## Volume per atom, bulk modulus and elastic constant C44 of crystals of space group I4mm, calculated values

The following table holds 10 crystals of space group I4mm together with their volume per atom, bulk modulus and elastic constant C44, all calculated by me with SevenNet-0 in SevenNet.

| crystal | volume per atom (Å³) | bulk modulus (GPa) | C44 (GPa) |
|---|---|---|---|
| NiCuRh | 12.434 | 222 | 104 |
| ZrHf2CN2 | 12.184 | 239 | 89 |
| YScInN3 | 13.247 | 163 | 87 |
| Sr3ZrRuO7 | 14.640 | 125 | 50 |
| MoSiGe | 14.436 | 190 | 49 |
| WSiGe | 14.501 | 183 | 48 |
| Sr3ZrOsO7 | 14.683 | 131 | 48 |
| TiTaMo | 16.749 | 192 | 26 |
| BaAl2AuGe | 22.964 | 54 | 18 |
| LiLa3In4 | 29.122 | 42 | 8 |

I find the highest elastic constant C44 for NiCuRh (104 GPa) and the lowest for LiLa3In4 (8 GPa). The elastic constant C44 and the volume per atom tend to move in opposite directions: where the elastic constant C44 is higher, the volume per atom is mostly smaller. The tendency does not hold for NiCuRh and ZrHf2CN2: although the elastic constant C44 of NiCuRh (104 GPa) is higher than that of ZrHf2CN2 (89 GPa), the volume per atom of NiCuRh (12.434 Å³) is larger than that of ZrHf2CN2 (12.184 Å³).

Whether all of these crystals can be made is not something these calculations show, and some exist only on paper.